We calculate the mean nearest-neighbour distance and density of states near the Fermi level of 8 films with (100) faces that contain antimony with PBE, using VASP 6.6.1, and collect the results below.

\begin{tabular}{lrrrr}
\hline
crystal & crystal structure & film & mean nearest-neighbour distance (Å) & DOS within 0.2 eV of the Fermi level (states/eV per atom) \\
\hline
SrCu2Sb2(100) & P4/nmm & 11.5 Å & 2.762 & 0.3 \\
Ba2Sb(100) & I4/mmm & 10.6 Å & 3.523 & 0.6 \\
LaPd2Sb2(100) & P4/nmm & 9.4 Å & 2.751 & 0.6 \\
LaAlNiSb(100) & Pmn2\_1 & 8.5 Å & 2.626 & 0.5 \\
AlNi2Sb(100) & Pmn2\_1 & 3.9 Å & 2.401 & 0.9 \\
LaSbTe(100) & P4/nmm & 11.1 Å & 3.147 & 0.5 \\
Ba4BiSb(100) & I4mm & 10.7 Å & 3.545 & 0.7 \\
NiSb2(100) & Pnnm & 13.1 Å & 2.514 & 0.4 \\
\hline
\end{tabular}

In this set the mean nearest-neighbour distance does not follow the density of states near the Fermi level in any clear way. At 3.545 Å, the mean nearest-neighbour distance of Ba4BiSb(100) is the largest in the set. AlNi2Sb(100) has the smallest, 2.401 Å.